## Calculated lattice parameter a and density of crystals of space group R-3m that contain phosphorus

The table below lists the lattice parameter a and density of 7 crystals of space group R-3m that contain phosphorus, calculated with PBE+D3 in CP2K 2026.2. The mean atomic mass is not a calculated result but follows directly from the chemical formula.

```
crystal	mean atomic mass (u)	a (Å)	density (g/cm³)
Lu2BiP	147.47	4.0562	9.95
Ag2PSe	81.42	3.7988	7.20
Sn4P3	81.11	4.0085	5.68
InP	72.90	4.1806	4.61
P2Se3	59.77	3.6553	4.69
Ca2P	37.04	4.2209	1.82
BP	20.89	3.2016	2.99
```

Crystals with a higher density generally have a higher mean atomic mass as well. Against this tendency, the mean atomic mass of P2Se3 is lower than that of InP, 59.77 u as opposed to 72.90 u, even though P2Se3 has the higher density of the two (4.69 g/cm³ as opposed to 4.61 g/cm³). In terms of atoms, density is the mean atomic mass divided by the volume each atom occupies. Expressed in u and Å³, the quotient times 1.6605 is the density in g/cm³. Among these crystals, Lu2BiP shows the highest density (9.95 g/cm³), while Ca2P shows the lowest (1.82 g/cm³).